For 10 crystals of space group Amm2, the density and mean nearest-neighbour distance below were calculated with MACE-MPA-0 in MACE 0.3.16. The mean atomic mass needs no calculation of the crystal. The formula gives it.

<table>
<tr><th>crystal</th><th>mean atomic mass (u)</th><th>density (g/cm³)</th><th>mean nearest-neighbour distance (Å)</th></tr>
<tr><td>RuWO5</td><td>52.1</td><td>6.36</td><td>1.909</td></tr>
<tr><td>Ag2AuSn</td><td>132.9</td><td>11.28</td><td>2.972</td></tr>
<tr><td>MgCu3O4</td><td>34.9</td><td>4.68</td><td>1.937</td></tr>
<tr><td>Ga4Tl4Te6SeS</td><td>123.3</td><td>6.49</td><td>2.763</td></tr>
<tr><td>InAuSn</td><td>143.5</td><td>9.33</td><td>2.904</td></tr>
<tr><td>CoNiSi</td><td>48.6</td><td>7.24</td><td>2.286</td></tr>
<tr><td>Al2Ga2Sb3P</td><td>73.7</td><td>4.48</td><td>2.529</td></tr>
<tr><td>HfVSi4</td><td>57.0</td><td>6.47</td><td>2.502</td></tr>
<tr><td>Ag5PS4Cl2</td><td>64.1</td><td>4.71</td><td>2.363</td></tr>
<tr><td>MgZn7O8</td><td>38.1</td><td>5.11</td><td>2.000</td></tr>
</table>

Where the mean nearest-neighbour distance is larger, the mean atomic mass tends to be higher as well. An exception: MgZn7O8 has a larger mean nearest-neighbour distance than RuWO5 (2.000 Å against 1.909 Å), and still its mean atomic mass of 38.1 u is lower than that of RuWO5, 52.1 u.